The effective electron mass and minimum direct gap of 7 crystals of three elements follow. They were calculated with GPAW, using PBEsol. A relaxation with PBE+D3(BJ) preceded these calculations. The mean atomic mass is taken directly from the formula.

| crystal | electron mass (mₑ) | minimum direct gap (eV) | mean atomic mass (u) |
|---|---|---|---|
| AuBiCl4 (C2/m) | 0.69 | 1.0 | 91.29 |
| GaInS2 (P-6m2) | 0.15 | 0.9 | 62.17 |
| GaInSe2 (P-6m2) | 0.08 | 0.4 | 85.62 |
| Mo2SeS3 (P3m1) | 0.56 | 1.3 | 61.18 |
| ZrPtS4 (P2/m) | 0.40 | 0.7 | 69.09 |
| ZnSnO3 (C2/m) | 0.23 | 1.5 | 46.42 |
| Bi2Te2S (R3m) | 0.13 | 0.5 | 141.04 |

The mean atomic mass and the minimum direct gap tend to move in opposite directions. A higher mean atomic mass usually comes with a smaller minimum direct gap. Not every pair fits. For AuBiCl4 the mean atomic mass is 91.29 u and the minimum direct gap is 1.0 eV. For ZrPtS4 they are 69.09 u and 0.7 eV. The minimum direct gap of AuBiCl4 is larger, although its mean atomic mass is higher.